**Crystals of space group P4/mmm, with calculated elastic constant C13 and elastic constant C11**

Using VASP 6.6.1 and PBEsol, the elastic constant C13 and elastic constant C11 were calculated for 15 crystals of space group P4/mmm. The results are tabulated below.

\begin{tabular}{lrr}
\hline
crystal & C13 (GPa) & C11 (GPa) \\
\hline
TaCoRu2 & 243 & 408.44 \\
AlRh2Mo & 188 & 477.02 \\
NbAlRh2 & 172 & 401.78 \\
Al3Ni2Rh & 153 & 268.39 \\
Ta3GaRu2 & 151 & 398.60 \\
Al3InN4 & 150 & 494.50 \\
Nb3AlRu2 & 145 & 354.36 \\
TiTaB2 & 78 & 397.17 \\
Al2Rh & 78 & 261.34 \\
Ga2InCu & 63 & 90.89 \\
Y2GaAg & 61 & 103.60 \\
BaAlS2F & 53 & 149.86 \\
HgCdSe2 & 48 & 105.55 \\
TiTaSi2 & 45 & 215.57 \\
NaLiBr2 & 12 & 43.04 \\
\hline
\end{tabular}

The elastic constants C11 range from 43.04 GPa for NaLiBr2 to 494.50 GPa for Al3InN4. Crystals with a higher elastic constant C13 tend to have a higher elastic constant C11 as well, although the trend is not without exceptions. The trend does not hold for Ga2InCu and TiTaSi2. Although the elastic constant C13 of Ga2InCu is higher (63 GPa compared with 45 GPa), its elastic constant C11 of 90.89 GPa is lower than the 215.57 GPa of TiTaSi2. For Al3Ni2Rh the elastic constant C13 is 153 GPa and the elastic constant C11 268.39 GPa. For Al3InN4 the values are 150 GPa and 494.50 GPa, so only the elastic constant C11 differs appreciably. Of the crystals in the table, 3 contain ruthenium. Their mean elastic constant C11 is 387.13 GPa, while that of the rest is 250.73 GPa.